**Films that contain cadmium: calculated minimum direct gap and ionisation energy**

We report the minimum direct gap and ionisation energy of 11 films that contain cadmium. All values were obtained from r2SCAN calculations performed with GPAW.

```
crystal          crystal structure    film  minimum direct gap (eV)  ionisation energy (eV)
ZnCd2SeS2(100)               I-4m2   8.1 Å                      1.9                     6.0
BaCdAsF(100)                P4/nmm   8.8 Å                      1.3                     3.6
Cd4TeSeS2(010)                  Cm  10.7 Å                      1.8                     5.9
CdZnS2(11-20)                 P3m1   5.9 Å                      2.7                     6.3
Cd3TeSeS(100)                 Imm2   6.5 Å                      1.6                     5.6
ZnCdTe2(11-20)                P3m1   8.8 Å                      2.2                     5.6
CdSnAs2(110)                 I-42d   8.7 Å                      1.0                     5.2
BaCd2As2(10-11)              P-3m1  10.4 Å                      0.6                     4.6
Cd2Sn3O8(110)                 C2/m  10.9 Å                      1.6                     7.0
CdCN2(10-10)                  R-3m   6.1 Å                      0.8                     5.4
ZnCdO2(11-20)                  R3m   5.1 Å                      1.3                     5.7
```

The ionisation energy ranges from 3.6 eV for BaCdAsF(100) to 7.0 eV for Cd2Sn3O8(110). The minimum direct gap generally follows the ionisation energy, being larger in crystals whose ionisation energy is higher. A counterexample is given by Cd2Sn3O8(110) and ZnCdTe2(11-20). With an ionisation energy of 7.0 eV, Cd2Sn3O8(110) exceeds ZnCdTe2(11-20) (5.6 eV) in this respect, but its minimum direct gap, 1.6 eV, is smaller than the 2.2 eV found for ZnCdTe2(11-20). A comparable exception arises for CdCN2(10-10) and BaCdAsF(100). The higher ionisation energy belongs to CdCN2(10-10) (5.4 eV, compared with 3.6 eV for BaCdAsF(100)), but the minimum direct gap of CdCN2(10-10), 0.8 eV, is smaller than that of BaCdAsF(100), 1.3 eV. Separating the 3 crystals that contain arsenic from the rest gives mean ionisation energy values of 4.5 eV and 5.9 eV, respectively.